Volume per atom, maximum zone-centre phonon frequency without LO shift and density of states near the Fermi level for crystals of space group P3m1

Here we collect 7 crystals of space group P3m1. For each one the table gives the volume per atom, maximum zone-centre phonon frequency without LO shift and density of states near the Fermi level, calculated with PBEsol using the unnamed code. A calculated crystal is not always one that can be made. Some of the crystals here exist only on paper, and calculations like these cannot settle the question.

```
crystal,volume per atom (Å³),"max. phonon at Γ, no LO shift (cm⁻¹)",DOS within 0.2 eV of the Fermi level (states/eV per atom)
Ge3Sn,25.7,266.4,0.1
Ge7Pb,24.8,266.7,0.1
MgGeBiN,21.5,624.8,0.2
Si4GeC,16.9,728.5,0.2
MoSi2C3,11.1,790.1,0.2
ZrHfNb2N4,11.0,655.7,0.3
ZrHfTiN3,10.9,558.8,0.3
```

The largest volume per atom in the table belongs to Ge3Sn (25.7 Å³). The smallest volume per atom belongs to ZrHfTiN3 (10.9 Å³). If you compare pairs of crystals, the one with the larger volume per atom mostly has the lower density of states near the Fermi level. Compare MoSi2C3 and ZrHfNb2N4. Their volume per atom is close (11.1 Å³ versus 11.0 Å³), while their density of states near the Fermi level is not (0.2 states/eV per atom versus 0.3 states/eV per atom). Taking only the 4 crystals that contain germanium, the mean volume per atom comes to 22.2 Å³. The rest of the table gives 11.0 Å³.